For 18 films with (100) faces that contain nitrogen, the band gap, electron affinity and ionisation energy were calculated with HSE06@PBE, using GPAW 26.7.0. The results are given in the following table. Structural relaxation had been carried out earlier with PBE, not with the method of these calculations.

```
crystal,crystal structure,film,band gap (eV),electron affinity (eV),ionisation energy (eV)
Al2GaInN4(100),I-4,4.6 Å,1.387,3.995,5.4
MgGeN2(100),Pna2_1,13.9 Å,2.550,3.200,5.8
GaIn2N3(100),Cmc2_1,15.6 Å,1.204,4.687,5.9
InAlN2(100),Pna2_1,5.8 Å,2.262,3.940,6.2
AlInSbN3(100),–,"10 Å, Sb at the surface",2.656,2.976,5.6
Ga4In2AsP4N(100),–,"8 Å, N at the surface",1.624,4.030,5.7
Ga2InN3(100),Cmc2_1,15.0 Å,2.086,4.745,6.8
Cs2TeC2SN2(100),–,"8 Å, Te at the surface",4.344,1.351,5.7
AlIn2N3(100),Cmc2_1,5.1 Å,1.261,4.292,5.6
YAlGaN3(100),P2_1,10.2 Å,2.937,1.648,4.6
GaInN2(100),Pmn2_1,5.1 Å,1.489,4.652,6.1
Al2Ga3SbN6(100),–,"10 Å, Sb at the surface",3.291,2.561,5.9
Cs2SeC2SN2(100),–,"8 Å, Se at the surface",4.699,1.293,6.0
Y2Si3N4O3(100),P-42_1m,3.8 Å,3.848,2.125,6.0
Cs2C2SN2O(100),–,"8 Å, O at the surface",5.169,0.901,6.1
SiGeN2O(100),P2_1,14.5 Å,4.259,3.506,7.8
Lu2Si3N4O3(100),P-42_1m,11.4 Å,2.700,2.891,5.6
Al2GaP2N(100),I-4m2,3.7 Å,2.281,3.348,5.6
```

A larger band gap mostly goes together with a smaller electron affinity in this table. Compared with Lu2Si3N4O3(100), SiGeN2O(100) has a larger band gap, 4.259 eV against 2.700 eV. Its electron affinity, however, is larger: 3.506 eV against 2.891 eV. A further exception concerns Ga2InN3(100) and Al2GaInN4(100). Ga2InN3(100) has the larger band gap of the two (2.086 eV against 1.387 eV), yet its electron affinity is larger than that of Al2GaInN4(100) (4.745 eV against 3.995 eV). Although Cs2TeC2SN2(100) and SiGeN2O(100) are close in band gap, at 4.344 eV and 4.259 eV, their electron affinity is 1.351 eV and 3.506 eV respectively. The band gap ranges from 1.204 eV for GaIn2N3(100) to 5.169 eV for Cs2C2SN2O(100).